**Sheets that contain sulfur: energy above the bulk, layer spacing and mean nearest-neighbour distance**

The energy above the bulk, layer spacing and mean nearest-neighbour distance given here for 10 sheets that contain sulfur are calculated values (PBE+D3(BJ), VASP 6.6.1).

| crystal | form | energy above the bulk (J/m²) | layer spacing (Å) | mean nearest-neighbour distance (Å) |
|---|---|---|---|---|
| HfSnTe2S2 | 2 layers | 0.353 | 6.406 | 2.6572 |
| HfSnSe2S2 | 3 layers | 0.386 | 5.958 | 2.6088 |
| Sn5SeS9 | 2 layers | 0.349 | 5.865 | 2.5868 |
| PtSn2Se4S2 | 2 layers | 0.413 | 5.748 | 2.5464 |
| ZrHf3S8 | 2 layers | 0.425 | 5.777 | 2.5388 |
| NbBiSe2S2 | 3 layers | 0.431 | 5.741 | 2.5241 |
| TaWSe2S2 | 2 layers | 0.603 | 6.246 | 2.4721 |
| Pt2TeS | 2 layers | 0.954 | 6.375 | 2.4679 |
| Ta2PdSe4S2 | 2 layers | 0.540 | 6.033 | 2.4654 |
| Ta2PdS6 | 2 layers | 0.539 | 5.740 | 2.4031 |

In general, the energy above the bulk is lower where the mean nearest-neighbour distance is larger. Although the mean nearest-neighbour distance of TaWSe2S2 (2.4721 Å) is larger than that of Ta2PdS6 (2.4031 Å), the energy above the bulk of TaWSe2S2 (0.603 J/m²) is higher than that of Ta2PdS6 (0.539 J/m²). For the 4 crystals that contain tin, the mean energy above the bulk is 0.375 J/m². For the remaining crystals it is 0.582 J/m².